# Calculated mean nearest-neighbour distance and effective electron mass of crystals that contain chlorine

Calculated mean nearest-neighbour distance and effective electron mass are given for 13 crystals that contain chlorine. The calculations used PBE and were run in ABINIT.

```
crystal           structure  mean nearest-neighbour distance (Å)  electron mass (mₑ)
CaCl2                  Pnnm                                2.761               0.970
NaLiCl2O8              Amm2                                1.600               0.716
Cs2SnCl6              Fm-3m                                2.775               0.688
RbSrCl3                Cmcm                                2.985               0.432
NaCl              rock salt                                2.855               0.403
Na2YAuCl6             Fm-3m                                2.859               0.392
Na3ClO                Pm-3m                                2.456               0.358
Ag2ClF               P4/mmm                                2.568               0.326
LiCuCl2              P4/mmm                                2.570               0.299
RbPbCl3    cubic perovskite                                3.091               0.284
AgCl              rock salt                                2.806               0.270
Ag5PS4Cl2              Amm2                                2.357               0.233
CuCl            zinc blende                                2.351               0.216
```

Within this set, the mean nearest-neighbour distance does not follow the effective electron mass in any evident way. RbPbCl3 has the largest mean nearest-neighbour distance in this set (3.091 Å). The smallest value is that of NaLiCl2O8 (1.600 Å).